Listed below are 6 crystals that contain calcium with their reflectance at 589 nm and extinction coefficient at 193 nm, all calculated in VASP with TM.

| crystal | structure | reflectance at 589 nm (%) | extinction coefficient at 193 nm |
|---|---|---|---|
| Ca4H7F | P-43m | 11 | 0.771 |
| Ca2ZrTiO6 | P4/mmm | 18 | 1.679 |
| CaHF | half-Heusler | 7 | 0.144 |
| CaH2 | fluorite | 13 | 0.731 |
| CaF2 | fluorite | 4 | 0.000 |
| Ca4H3F5 | P-43m | 7 | 0.250 |

Of the crystals listed, Ca2ZrTiO6 has the highest extinction coefficient at 193 nm, at 1.679, and CaF2 the lowest, at 0.000. As a rule, the reflectance at 589 nm is higher where the extinction coefficient at 193 nm is higher, with some exceptions. Ca4H7F has a higher extinction coefficient at 193 nm than CaH2 (0.771 against 0.731). Its reflectance at 589 nm, at 11 %, is nevertheless lower than the 13 % of CaH2.